### A comparison of effective electron mass and band gap across crystals that contain scandium

Here we consider 9 crystals that contain scandium and report their effective electron mass and band gap, which were calculated at the PBE level with SIESTA 5.4.2. The structures used here had previously been relaxed with PBEsol. Note that the mean atomic mass is determined by the composition, not by the calculations.

\begin{tabular}{lrrr}
\hline
crystal & electron mass (mₑ) & band gap (eV) & mean atomic mass (u) \\
\hline
ScAl3O6 (R3) & 2.48 & 5.2 & 22 \\
LaScTa2O8 (Cm) & 1.50 & 3.3 & 56 \\
LaScO3 (Pnma) & 1.23 & 4.0 & 46 \\
La2ScGaO6 (P4/mmm) & 0.63 & 2.9 & 49 \\
La2ScAlO6 (P4/mmm) & 0.59 & 2.9 & 45 \\
LaSc2BiO6 (P-3m1) & 0.53 & 1.5 & 53 \\
ScAl2InO6 (P-3m1) & 0.46 & 3.0 & 31 \\
YScGaN3 (Cm) & 0.28 & 0.7 & 41 \\
ScInN2 (P3m1) & 0.21 & 1.6 & 47 \\
\hline
\end{tabular}

Of all entries, ScAl3O6 shows the largest band gap and YScGaN3 the smallest. Crystals with a larger band gap tend to have a larger effective electron mass as well. An example of an exception is provided by ScAl2InO6 and La2ScGaO6. The band gap is larger for ScAl2InO6 (3.0 eV) than for La2ScGaO6 (2.9 eV), but the effective electron mass is smaller for ScAl2InO6, at 0.46 mₑ against 0.63 mₑ.